Here 13 point defects in crystals that contain oxygen are set side by side by their distance to the site's neighbours and maximum gap near the Fermi level. Every value was computed with PBE using VASP 6.6.1.

| crystal | crystal structure | defect | mean distance to neighbours (Å) | max. gap near the Fermi level (eV) |
|---|---|---|---|---|
| Cu2S3O12 | R-3 | Cd-doped, cell of 34 atoms | 2.3008 | 4.31 |
| ScAlO3 | R32 | 8.33% F | 2.0906 | 3.90 |
| Li2TiWO6 | R3 | Ta-doped, cell of 40 atoms | 2.0022 | 2.91 |
| LaAgO2 | R-3m | Ba-doped, cell of 28 atoms | 2.6694 | 2.87 |
| HfTiPb2O6 | Amm2 | Zr-doped, cell of 40 atoms | 2.1119 | 2.81 |
| BaZrO3 | Cmmm | 4.17% N, +0.8% biaxial strain in the (110) plane | 2.1648 | 2.09 |
| ZnSiO3 | Imm2 | 25% Al | 1.7863 | 1.92 |
| VBi2AsO8 | I-4 | Pb-doped, cell of 24 atoms | 2.5026 | 1.86 |
| LiInO2 | I4_1/amd | 12.5% Zn | 2.1592 | 1.37 |
| Zn5BeO6 | P31m | 6.67% B | 1.5341 | 1.36 |
| AlCuO2 | R-3m | Ge-doped, cell of 28 atoms | 1.9578 | 1.19 |
| SnO2 | Cmmm | 12.5% P, −2.4% biaxial strain in the (110) plane | 2.2731 | 0.50 |
| Ta2O5 | Cmmm | 20% P | 2.4557 | 0.26 |

Comparing the distance to the site's neighbours with the maximum gap near the Fermi level reveals no obvious pattern among these crystals. Of all the crystals listed, Cd-doped Cu2S3O12 has the largest maximum gap near the Fermi level, namely 4.31 eV, and Ta2O5 with 20% P the smallest, namely 0.26 eV.